## Results for the maximum shift of a host atom and defect formation energy of point defects in crystals that contain aluminium

Calculations with MACE-MPA-0 in MACE gave the maximum shift of a host atom and defect formation energy for 12 point defects in crystals that contain aluminium, which are tabulated below.

| crystal | crystal structure | defect | max. shift of a host atom (Å) | defect formation energy (eV) |
|---|---|---|---|---|
| NbAlO4 | I-4m2 | O interstitial, cell of 31 atoms | 0.275 | 1.61 |
| AlIn5As6 | P3m1 | Al-on-As antisite (site 4 of 6), cell of 36 atoms | 0.022 | 1.53 |
| LaYAl2O6 | R32 | La-on-Y antisite, cell of 40 atoms | 0.108 | -0.11 |
| Al2B3N5 | R3m | Al vacancy (site 1 of 2), cell of 39 atoms | 0.117 | 5.10 |
| YAl2 | cubic Laves | B interstitial, cell of 25 atoms | 0.476 | 2.00 |
| ThAl8Fe4 | I4/mmm | Al vacancy (10-fold site), cell of 25 atoms | 0.111 | 2.12 |
| Y3Sc2AlN6 | P2/m | Y vacancy (site 1 of 2), cell of 23 atoms | 0.182 | 7.15 |
| LuAl2 | cubic Laves | Al vacancy, cell of 23 atoms | 0.042 | 1.61 |
| Al5CuWMo | P4/mmm | Mo vacancy, cell of 31 atoms | 0.281 | 1.31 |
| TiNbAl2Ru4 | P4/mmm | Nb vacancy, cell of 31 atoms | 0.044 | 4.39 |
| Al3As2P | C222 | Al-on-As antisite (site 1 of 3), cell of 24 atoms | 0.093 | 2.61 |
| ScAl3Ga4N8 | Pm | N vacancy (site 1 of 8), cell of 31 atoms | 0.184 | 2.80 |

We found no systematic connection between the defect formation energy and the maximum shift of a host atom here. The extremes of the defect formation energy were 7.15 eV for the Y vacancy in Y3Sc2AlN6 and -0.11 eV for the La-on-Y antisite in LaYAl2O6. Averaged over the 3 crystals that contain nitrogen, the defect formation energy was 5.02 eV. The remaining crystals averaged 1.90 eV.

Only neutral defects were considered, with energies referenced to atoms exchanged with the pure elements.